## On the maximum gap near the Fermi level and maximum atomic spin moment of point defects in crystals that contain aluminium

For 8 point defects in crystals that contain aluminium we list here the maximum gap near the Fermi level and maximum atomic spin moment, which were obtained from calculations with B3LYP, carried out in VASP 6.6.1. Before these calculations were made, the structures had been relaxed with a different method, PBE.

| crystal | crystal structure | defect | max. gap near the Fermi level (eV) | max. spin moment of an atom (μB) |
|---|---|---|---|---|
| Cr4AlCuS8 | F-43m | Sb-doped, cell of 28 atoms | 0.9 | 3.072 |
| Al5GaN6 | P3m1 | 5.56% C | 3.8 | 0.328 |
| ScAl2InN4 | R3m | C-doped, cell of 32 atoms | 1.6 | 0.306 |
| AlAs | zinc blende | Al vacancy, cell of 53 atoms | 1.3 | 0.296 |
| AlP | wurtzite | Ge-doped, cell of 36 atoms | 1.9 | 0.204 |
| Al3B3AsP5 | Pmm2 | P vacancy (site 2 of 3), cell of 23 atoms | 0.4 | 0.149 |
| AlGaIn2O6 | P-6m2 | Cd-doped, cell of 30 atoms | 2.6 | 0.123 |
| LiAlS2 | P3m1 | Al-on-S antisite (next to 3 Al and 1 Li), cell of 36 atoms | 1.1 | 0.090 |

Of the crystals listed, Al5GaN6 with 5.56% C has the largest maximum gap near the Fermi level, 3.8 eV, and the P vacancy in Al3B3AsP5 the smallest, at 0.4 eV. As far as this set of crystals is concerned, the maximum gap near the Fermi level gives no clear indication of the maximum atomic spin moment.